Calculated density of states near the Fermi level and maximum shift of a host atom of point defects in crystals that contain germanium

For 15 point defects in crystals that contain germanium I computed density of states near the Fermi level and maximum shift of a host atom at the PBEsol level in GPAW 26.7.0. The table gives the values.

| crystal | crystal structure | defect | DOS within 0.4 eV of the Fermi level (states/eV per atom) | max. shift of a host atom (Å) |
|---|---|---|---|---|
| Ti4Si7Ge | C2 | Ge-on-Ti antisite (site 1 of 3), cell of 24 atoms | 0.40 | 0.2 |
| Si4Ge3C | Amm2 | F interstitial, cell of 33 atoms | 0.18 | 1.0 |
| ZrGeSb | P4/nmm | Zr interstitial, cell of 25 atoms | 0.31 | 0.4 |
| VGe3 | Pm-3n | V vacancy, cell of 31 atoms | 0.66 | 0.0 |
| Ge | I4_1/amd | Ge vacancy, +1% biaxial strain in the (001) plane, cell of 31 atoms | 0.23 | 0.4 |
| HfNi2PdGe2 | P4mm | Ni-on-Ge antisite (next to 4 Hf, 4 Ni and 1 Pd), cell of 24 atoms | 0.78 | 0.2 |
| SiGe2Sn | R3m | Sn vacancy, cell of 27 atoms | 0.25 | 0.7 |
| W4Si5Ge3 | Pm | Si-on-W antisite (site 1 of 4), cell of 24 atoms | 0.30 | 0.2 |
| Si2GeC | R3m | Ge interstitial, cell of 29 atoms | 0.20 | 1.7 |
| BaAlGe | P-6m2 | Ba vacancy, cell of 23 atoms | 0.48 | 0.1 |
| PtGe2 | Pnnm | Pt vacancy, cell of 23 atoms | 0.39 | 0.2 |
| Ge7C | P-3m1 | Ge interstitial, cell of 49 atoms | 0.15 | 2.0 |
| Ge3Sn | P-4m2 | Li interstitial, cell of 33 atoms | 0.18 | 0.1 |
| Nb2Mo2Si5Ge3 | Amm2 | Ge vacancy (site 3 of 3), cell of 35 atoms | 0.40 | 0.1 |
| Ge6SnC | P3m1 | Ge vacancy (site 4 of 6), cell of 31 atoms | 0.24 | 0.5 |

The largest value of density of states near the Fermi level in this set, 0.78 states/eV per atom, is that of the Ni-on-Ge antisite in HfNi2PdGe2. The smallest, 0.15 states/eV per atom, is that of the Ge interstitial in Ge7C. In most cases a larger maximum shift of a host atom goes along with a lower density of states near the Fermi level. The Zr interstitial in ZrGeSb and the Li interstitial in Ge3Sn are an exception. The Zr interstitial in ZrGeSb has the larger maximum shift of a host atom (0.4 Å against 0.1 Å). Yet its density of states near the Fermi level is higher, at 0.31 states/eV per atom against 0.18 states/eV per atom. Comparing the Ni-on-Ge antisite in HfNi2PdGe2 with the Ge vacancy in Nb2Mo2Si5Ge3 gives another exception. The Ni-on-Ge antisite in HfNi2PdGe2 has the larger maximum shift of a host atom, 0.2 Å compared with 0.1 Å. Its density of states near the Fermi level, however, is higher, with 0.78 states/eV per atom for the Ni-on-Ge antisite in HfNi2PdGe2 and 0.40 states/eV per atom for the Ge vacancy in Nb2Mo2Si5Ge3. I separated the 4 crystals that contain carbon from the rest. Their mean density of states near the Fermi level is 0.19 states/eV per atom, that of the rest 0.40 states/eV per atom.